Minimum direct gap and electron affinity of films with (110) faces

Calculations with HSE06@PBE in GPAW give the minimum direct gap and electron affinity for the 18 films with (110) faces in the table below. The crystal structures used here had been relaxed beforehand with r2SCAN.

```
crystal	crystal structure	film	minimum direct gap (eV)	electron affinity (eV)
Li2S(110)	antifluorite	10.1 Å	4.4	1.7
MgGeP2(110)	I-42d	8.2 Å	1.8	4.1
InAgS2(110)	Pna2_1	10.6 Å	1.8	4.8
CsTlICl(110)	P4mm	13.7 Å	3.7	1.7
Li2SiO3(110)	Cmc2_1	9.2 Å	6.4	2.0
Na2PtH6(110)	Fm-3m	5.1 Å	5.3	1.7
SiGe2Sn(110)	I-42d	8.4 Å, H-capped	1.7	3.1
KCl(110)	rock salt	8.8 Å	5.6	1.2
GeSnSe2(110)	Cmc2_1	12.5 Å	1.6	3.5
BN(110)	zinc blende	7.6 Å	4.7	3.5
MgSe(110)	zinc blende	4.2 Å	4.1	3.0
LiMgAs(110)	half-Heusler	6.6 Å	2.0	3.1
MgTe2(110)	Pa-3	7.4 Å	1.7	3.6
ZnTe(110)	zinc blende	4.4 Å	3.2	2.7
TaRhO4(110)	I4_1md	4.7 Å	2.8	5.6
BaWO4(110)	I4_1/amd	8.5 Å	6.1	2.2
SrCaOsH6(110)	F-43m	7.8 Å	2.9	1.9
ZrO2(110)	I4_1/amd	5.7 Å	5.8	2.1
```

Of all the crystals in the table, TaRhO4(110) has the largest electron affinity, 5.6 eV, and KCl(110) the smallest, 1.2 eV. In most of the table, the electron affinity falls as the minimum direct gap rises, so that a larger minimum direct gap tends to come with a smaller electron affinity. BN(110) and SrCaOsH6(110) go against this. Although BN(110) has the larger minimum direct gap of the two (4.7 eV and 2.9 eV), its electron affinity of 3.5 eV is larger than the 1.9 eV of SrCaOsH6(110).